Table of density, band gap, maximum zone-centre phonon frequency without LO shift and minimum optical phonon frequency for crystals of space group I-4 that contain arsenic

For 11 crystals of space group I-4 that contain arsenic, the density, band gap, maximum zone-centre phonon frequency without LO shift and minimum optical phonon frequency were calculated with PBEsol in VASP and are given in the table.

```
crystal     density (g/cm³)  band gap (eV)  max. phonon at Γ, no LO shift (cm⁻¹)  min. optical phonon at Γ (cm⁻¹)
NaLiAsPN4               3.6          3.900                                945.50                            168.3
AlAsO4                  2.8          4.381                                949.17                            135.2
Al5AsP4                 2.6          1.411                                430.15                            133.8
Al4SbAs2P               3.6          0.964                                390.20                             87.4
Be2GeSnAs4              5.1          0.551                                557.65                             82.8
Al5Sb4As                4.1          1.142                                327.25                             78.9
In5AsP4                 4.9          0.371                                332.70                             66.7
Ga4SbAs5                5.2          0.000                                248.50                             60.7
BiAsO4                  4.1          3.323                                814.22                             49.4
TlAsO4                  5.3          1.668                                789.47                             28.9
MgHgPb2As4              6.6          0.000                                282.86                             28.9
```

Crystals that contain oxygen, 3 in number, have a mean band gap of 3.124 eV, while the rest average 1.042 eV. In general, the band gap is larger where the maximum zone-centre phonon frequency without LO shift is higher. Compared with Al5Sb4As, Be2GeSnAs4 goes against the tendency. Its maximum zone-centre phonon frequency without LO shift is higher (557.65 cm⁻¹ against 327.25 cm⁻¹), but its band gap is smaller (0.551 eV against 1.142 eV).